## Density and volume per atom for a set of crystals of two elements

This table holds calculated values of the density and volume per atom for 13 crystals of two elements, obtained with vdW-DF-cx in Quantum ESPRESSO 7.5. The formula fixes the mean atomic mass, so this column does not depend on the calculations.

| crystal | mean atomic mass (u) | density (g/cm³) | volume per atom (Å³) |
|---|---|---|---|
| MgAl (P4/mmm) | 25.6 | 2.2 | 19.116 |
| BN (P-6m2) | 12.4 | 2.4 | 8.741 |
| CaO (rock salt) | 28.0 | 3.4 | 13.663 |
| NaI (rock salt) | 74.9 | 3.7 | 33.794 |
| ZnS (P6_3mc) | 48.7 | 4.2 | 19.276 |
| CdS (P6_3mc) | 72.2 | 4.8 | 24.930 |
| VB2 (P6/mmm) | 24.2 | 5.2 | 7.701 |
| MoB2 (P6/mmm) | 39.2 | 7.5 | 8.665 |
| CdO (CsCl type) | 64.2 | 8.8 | 12.058 |
| PdSb (NiAs type) | 114.1 | 9.3 | 20.319 |
| TaAl (P4/mmm) | 104.0 | 10.5 | 16.398 |
| HfB2 (P6/mmm) | 66.7 | 11.4 | 9.752 |
| PdBi (NiAs type) | 157.7 | 11.8 | 22.258 |

The volume per atom ranges from 7.701 Å³ for VB2 to 33.794 Å³ for NaI. In most cases, a crystal with a larger volume per atom also has a higher mean atomic mass. MgAl and HfB2 go against this tendency: MgAl has the larger volume per atom (19.116 Å³ against 9.752 Å³), yet its mean atomic mass is lower (25.6 u against 66.7 u). The same happens for NaI and PdSb. Here NaI has the larger volume per atom of the two, 33.794 Å³ against 20.319 Å³ for PdSb, and yet its mean atomic mass is lower, at 74.9 u compared with 114.1 u. The 4 crystals that contain boron have a mean volume per atom of 8.715 Å³, the others a mean of 20.201 Å³.